**Band gaps for a set of crystals that contain selenium**

The table lists the band gaps of 7 crystals that contain selenium, as calculated with mTASK in VASP. The geometries were taken from an earlier relaxation with r2SCAN+rVV10. The mean atomic mass follows from the composition and is therefore not a calculated result.

| crystal | structure | band gap (eV) | mean atomic mass (u) |
|---|---|---|---|
| Ge2TeSe | Pmn2_1 | 0.82 | 88 |
| TaMo3Se8 | Imm2 | 0.00 | 92 |
| SnSe | Pnma | 1.45 | 99 |
| Cd2TeSe | P4/nmm | 0.00 | 108 |
| Sn2TeSe | Pmn2_1 | 0.93 | 111 |
| WSe2 | P6_3/mmc | 1.54 | 114 |
| Pb2TeSe | Pmn2_1 | 1.46 | 155 |

A steady rise of the band gap is found along the series Ge2TeSe 0.82 eV, Sn2TeSe 0.93 eV, Pb2TeSe 1.46 eV, where only one element changes down a group. Crystals with a larger band gap tend to have a higher mean atomic mass as well.

The tendency is not followed by Ge2TeSe and Cd2TeSe. Although the band gap of Ge2TeSe is larger (0.82 eV against 0.00 eV), its mean atomic mass is lower than that of Cd2TeSe (88 u against 108 u). Although the band gap is almost equal for SnSe (1.45 eV) and Pb2TeSe (1.46 eV), the mean atomic mass differs markedly, being 99 u and 155 u respectively.